Densities of states near the Fermi level, crystals of space group Pmmn

Listed below are 9 crystals of space group Pmmn. Their densities of states near the Fermi level were calculated in FLEUR with PBEsol. The structures used had been relaxed with r2SCAN. Mean atomic mass comes from the formula alone.

| crystal | mean atomic mass (u) | DOS within 0.2 eV of the Fermi level (states/eV per atom) |
|---|---|---|
| Ag3Sn | 110.58 | 0.27 |
| Cu3Sn | 77.34 | 0.27 |
| Ni3Mo | 68.01 | 0.79 |
| Ti3Sn | 65.58 | 1.10 |
| Nb2SiC | 56.48 | 0.55 |
| Ti3Al | 42.65 | 0.98 |
| RuB2 | 40.90 | 0.22 |
| ZrTiC2 | 40.78 | 0.15 |
| Ti2CN | 30.44 | 0.29 |

The highest density of states near the Fermi level belongs to Ti3Sn at 1.10 states/eV per atom, the lowest density of states near the Fermi level to ZrTiC2 at 0.15 states/eV per atom. Density of states near the Fermi level shows no clear dependence on mean atomic mass among these crystals.